Computed ionisation energy, band gap and electron affinity, films with (0001) faces

Entries: 14 films with (0001) faces. Columns: ionisation energy, band gap and electron affinity, as calculated with HSE06@PBE in GPAW. Structures were relaxed beforehand with r2SCAN.

| crystal | crystal structure | film | ionisation energy (eV) | band gap (eV) | electron affinity (eV) |
|---|---|---|---|---|---|
| Na3Sb(0001) | P6_3/mmc | 4.8 Å | 3.10 | 1.097 | 2.000 |
| SiSn(0001) | P-6m2 | 13.9 Å, H-capped | 4.61 | 0.820 | 3.793 |
| Si2Ge2H(0001) | – | 13 Å, H-capped, H at the surface | 4.65 | 1.291 | 3.356 |
| Lu2S3(0001) | R-3c | 6.0 Å | 5.40 | 2.996 | 2.399 |
| Si2Ge2Br(0001) | – | 13 Å, H-capped, Br at the surface | 5.71 | 1.072 | 4.642 |
| Si3N4(0001) | P6_3/m | 7.3 Å | 6.63 | 3.358 | 3.275 |
| La2O3(0001) | P-3m1 | 6.0 Å | 6.68 | 5.374 | 1.310 |
| In2O3(0001) | R-3c | 7.4 Å | 7.63 | 2.960 | 4.675 |
| LuOF(0001) | R-3m | 18.6 Å | 7.86 | 6.192 | 1.667 |
| LaCl3(0001) | P6_3/m | 8.7 Å | 8.07 | 6.548 | 1.524 |
| ZnSnO3(0001) | R-3 | 9.4 Å | 8.19 | 3.860 | 4.329 |
| SnO2(0001) | P3_221 | 14.6 Å | 8.72 | 3.256 | 5.462 |
| GeO2(0001) | P3_221 | 7.6 Å | 9.58 | 4.627 | 4.954 |
| BeF2(0001) | P3_121 | 5.3 Å | 11.45 | 9.539 | 1.906 |

- Crystals with a higher ionisation energy mostly have a larger band gap.
- Not every pair follows this. For SnO2(0001) the ionisation energy is 8.72 eV, for La2O3(0001) it is 6.68 eV, yet the band gap of SnO2(0001), at 3.256 eV, is smaller than the 5.374 eV of La2O3(0001).
- Likewise, GeO2(0001) has a higher ionisation energy than LaCl3(0001) (9.58 eV against 8.07 eV) while its band gap (4.627 eV) is smaller than that of LaCl3(0001) (6.548 eV).
- The mean band gap is 1.635 eV among the 4 crystals that contain silicon and 4.645 eV among the rest.
- The band gap is largest for BeF2(0001) and smallest for SiSn(0001), at 9.539 eV and 0.820 eV.